Let's start with the table. It holds the ionisation energy and electron affinity of 14 sheets that contain sulfur, all computed with HSE06 in VASP. The crystal structures were relaxed beforehand with PBEsol, and these calculations start from those structures.

| crystal | ionisation energy (eV) | electron affinity (eV) |
|---|---|---|
| WTeS | 5.15 | 3.245 |
| WMo3S8 | 6.25 | 3.941 |
| WMo2S6 | 6.23 | 4.003 |
| Bi6Te6SeS2 | 5.89 | 4.378 |
| NbSI2 | 5.87 | 4.576 |
| CrSBr | 6.91 | 4.900 |
| Zr8Te3SeS12 | 5.50 | 4.967 |
| Zr3SeS5 | 6.76 | 5.005 |
| Hf2PtSnS8 | 6.83 | 5.048 |
| GeSn2Se4S2 | 6.44 | 5.254 |
| TiS2 | 6.01 | 5.461 |
| ZrSnS4 | 7.16 | 5.989 |
| HfSnS4 | 7.17 | 6.017 |
| TiSnS4 | 6.91 | 6.075 |

If you sort by ionisation energy, the electron affinity tends to climb along with it. It is a tendency, not a strict rule. Not every pair fits. For WMo3S8 the ionisation energy is 6.25 eV and for Zr8Te3SeS12 it is 5.50 eV, so WMo3S8 is ahead there. Its electron affinity, however, is smaller: 3.941 eV for WMo3S8, 4.967 eV for Zr8Te3SeS12. A quick split helps here: the 3 crystals that contain tellurium come to 5.51 eV in mean ionisation energy, the others to 6.59 eV.